## Band gaps of crystals that contain lithium

The values of band gaps shown here for 10 crystals that contain lithium were obtained from calculations with PW91, run in Quantum ESPRESSO. All crystals were first relaxed with PBEsol, and the calculations were then performed on the relaxed structures. The mean atomic mass depends only on the formula of a crystal and is therefore not part of the calculated results.

| crystal | structure | band gap (eV) | mean atomic mass (u) |
|---|---|---|---|
| LiNbZnO4 | P4_122 | 2.96 | 33 |
| LiYSi | P-62m | 0.00 | 41 |
| RbLi4La | P6/mmm | 0.00 | 42 |
| LiTaO3 | R3c | 3.81 | 47 |
| LiSbS2 | P4/mmm | 0.00 | 48 |
| LiSbS2 | C2/c | 0.00 | 48 |
| LiSbS2 | P-3m1 | 1.02 | 48 |
| Li2CuBr3 | P-3m1 | 2.14 | 53 |
| KLiBi2O6 | R32 | 0.26 | 56 |
| LiSn2As2 | R-3m | 0.00 | 79 |

The mean band gap is 2.34 eV for the 3 crystals that contain oxygen and 0.45 eV for all other entries. Knowing the band gap of a crystal in this set says little about its mean atomic mass.